The table below lists the ionisation energy, band gap and electron affinity of 10 sheets that contain nitrogen, all calculated with rev-vdW-DF2 in Quantum ESPRESSO.

| crystal | form | ionisation energy (eV) | band gap (eV) | electron affinity (eV) |
|---|---|---|---|---|
| B3P2N | 2 layers | 4.6 | 0.36 | 4.29 |
| Ge2IN | single layer | 5.3 | 0.88 | 4.42 |
| Ge2NCl | 2 layers | 5.8 | 0.96 | 4.81 |
| FeTe2C2N2 | single layer | 4.6 | 0.97 | 3.66 |
| Ge2BrN | 2 layers | 5.6 | 1.00 | 4.57 |
| AsN | 3 layers | 5.1 | 1.45 | 3.65 |
| ZrNCl | 2 layers | 6.8 | 1.82 | 4.97 |
| LiH2NO3 | 2 layers | 5.8 | 2.51 | 3.33 |
| SnH4N2F2 | single layer | 6.2 | 3.46 | 2.77 |
| BN | turned 180°, B over N | 6.0 | 4.46 | 1.57 |

There is a general tendency in the table for a higher ionisation energy to go along with a larger band gap. The tendency does not hold everywhere. Compared with AsN, Ge2NCl has a higher ionisation energy (5.8 eV against 5.1 eV) but a smaller band gap (0.96 eV against 1.45 eV). Another case of this kind involves Ge2IN and FeTe2C2N2. With a higher ionisation energy of 5.3 eV against 4.6 eV for FeTe2C2N2, Ge2IN might be expected to follow the tendency, yet its band gap of 0.88 eV is smaller than the 0.97 eV found for FeTe2C2N2. The 3 crystals that contain germanium have a mean band gap of 0.95 eV, while the rest average 2.15 eV. The largest band gap belongs to BN (4.46 eV), while B3P2N has the smallest (0.36 eV).